The table lists the band gap and mean nearest-neighbour distance of 13 crystals of space group I-4, calculated with PW91 in SIESTA 5.4.2. The column of mean atomic mass is derived from the formula alone. Band gaps from PW91 usually come out smaller than the measured ones. These calculations do not show whether all of these crystals can be made. Some of them exist only on paper.

```
crystal     band gap (eV)  mean atomic mass (u)  mean nearest-neighbour distance (Å)
AlIn4Sb5             0.00                   110                                2.795
AlGaAg2Te4           0.59                   103                                2.711
AlIn4As5             0.00                    86                                2.591
CaGa2Se4             2.26                    71                                2.526
AlIn4P5              0.93                    64                                2.494
Cu2ZnSnSe4           0.00                    78                                2.471
Ga4SbAsP2            0.49                    67                                2.454
AlIn2SbN4            0.26                    54                                2.058
SrCaScVO6            1.52                    32                                2.039
Zr2SiGeO8            3.78                    34                                1.812
AlIn2BN4             1.37                    40                                1.806
Si5GeN8              3.37                    23                                1.766
LiMnPO4              2.77                    22                                1.704
```

- The 3 crystals that contain oxygen have a mean band gap of 2.69 eV, the others one of 0.93 eV.
- The mean atomic mass tends to be lower where the band gap is larger.
- CaGa2Se4 and AlIn2SbN4 go against this. CaGa2Se4 has the larger band gap (2.26 eV against 0.26 eV), yet its mean atomic mass is higher: 71 u against 54 u.